## Comparing minimum direct gap, ionisation energy and electron affinity among sheets that contain selenium

The table below lists the calculated minimum direct gap, ionisation energy and electron affinity of 12 sheets that contain selenium, obtained with PBE+D3 in PySCF 2.15.1. The crystal structures had been relaxed beforehand with PBE+D3(BJ).

```
crystal	form	minimum direct gap (eV)	ionisation energy (eV)	electron affinity (eV)
InSe	2 layers	1.085	5.61	4.59
Bi2Se3	single layer	1.309	6.02	5.09
GaSe	3 layers	1.235	5.25	4.03
BiSbTeSe2	turned 180°, Se over Te	0.685	5.30	4.65
Sb2Te2Se	single layer	0.978	4.94	4.23
SnSe2	single layer	1.140	6.12	5.36
Sb4Se3S3	2 layers	1.036	5.13	4.22
Sb4Te3Se3	single layer	0.924	4.80	4.25
GeSn2Se6	single layer	0.382	5.83	5.45
Ga2TeSe	2 layers	1.044	4.90	3.90
HgSnSe2	2 layers	1.074	5.39	4.52
GaInSeS	2 layers	1.221	5.76	4.61
```

The largest electron affinity in the table belongs to GeSn2Se6 (5.45 eV), and the smallest to Ga2TeSe (3.90 eV). Looking down the table, the crystals with a larger electron affinity mostly show a higher ionisation energy as well.

Still, there are departures from the trend, such as Sb4Te3Se3 and GaSe. Here Sb4Te3Se3 has the larger electron affinity, at 4.25 eV against 4.03 eV, while its ionisation energy is lower, at 4.80 eV against 5.25 eV. Taken as a group, the 3 crystals that contain tin show a mean electron affinity of 5.11 eV. For the remaining crystals the mean is 4.40 eV.